The table holds calculated formation energy, lattice parameter c, mean nearest-neighbour distance and lattice parameter b. It covers 6 crystals of space group Fmmm that contain silicon. The calculations used SevenNet-l3i5 in SevenNet.

```
crystal,formation energy (eV/atom),c (Å),mean nearest-neighbour distance (Å),b (Å)
VW2Si6,-0.3833,13.5567,2.5870,7.8797
Ta2VSi6,-0.3936,13.7871,2.6263,8.0639
Ti2VSi6,-0.4193,13.3940,2.5700,8.2807
VMo2Si6,-0.4775,13.5286,2.5903,7.8817
HfTaSi,-0.6287,9.1878,2.6663,8.8730
Si6GeSnO16,-2.2643,12.3475,1.8037,12.2275
```

Of all entries, Si6GeSnO16 has the largest lattice parameter b: 12.2275 Å. At the other end is VW2Si6, with 7.8797 Å. In most cases a higher formation energy goes with a smaller lattice parameter b. This is a tendency, not a law. Compare Ta2VSi6 and VMo2Si6. The formation energy of Ta2VSi6 is higher: -0.3936 eV/atom against -0.4775 eV/atom. But its lattice parameter b is larger: 8.0639 Å against 7.8817 Å.